### Change in volume per atom and distance to the site's neighbours across point defects in crystals that contain germanium

Using tblite with GFN1-xTB, the change in volume per atom and distance to the site's neighbours were calculated for 12 point defects in crystals that contain germanium, and the results are collected below.

| crystal | crystal structure | defect | change in volume (%) | mean distance to neighbours (Å) |
|---|---|---|---|---|
| SiGe | Amm2 | 6.25% Sb, +1.5% biaxial strain in the (10-10) plane | 0.9 | 2.6490 |
| Ge3Sn | P6_3mc | 12.5% Al | -1.2 | 2.4736 |
| Si3GeSn | Cm | Sb-doped, cell of 30 atoms | -0.5 | 2.6165 |
| Si2GeSn | Pmm2 | 25% B, +1.5% biaxial strain in the (001) plane | -6.9 | 2.1701 |
| Si7GeSn2 | Cm | 7.14% B | -5.5 | 2.1894 |
| Ge7Sn | Cm | P-doped, cell of 32 atoms | -0.4 | 2.5222 |
| Ge4Sn | R3m | As-doped, cell of 30 atoms | -1.2 | 2.4892 |
| Si3Ge5Sn2 | R3m | 25% Ga | -0.8 | 2.5240 |
| Si5Ge4Sn | R3m | 8.33% Sb | 0.4 | 2.6483 |
| Ge | P6_3/mmc | 3.12% Al, +2.4% biaxial strain in the (0001) plane | 0.5 | 2.5236 |
| SiGe7 | P-43m | Al-doped, cell of 32 atoms | 0.8 | 2.5027 |
| SiGe2Sn | R3m | Al-doped, cell of 28 atoms | -1.3 | 2.4664 |

Crystals with a larger change in volume per atom tend to have a larger distance to the site's neighbours as well. The tendency does not hold for Al-doped SiGe7 and Sb-doped Si3GeSn. Although Al-doped SiGe7 has a larger change in volume per atom (0.8 %, against -0.5 % for Sb-doped Si3GeSn), its distance to the site's neighbours of 2.5027 Å is smaller than the 2.6165 Å of Sb-doped Si3GeSn.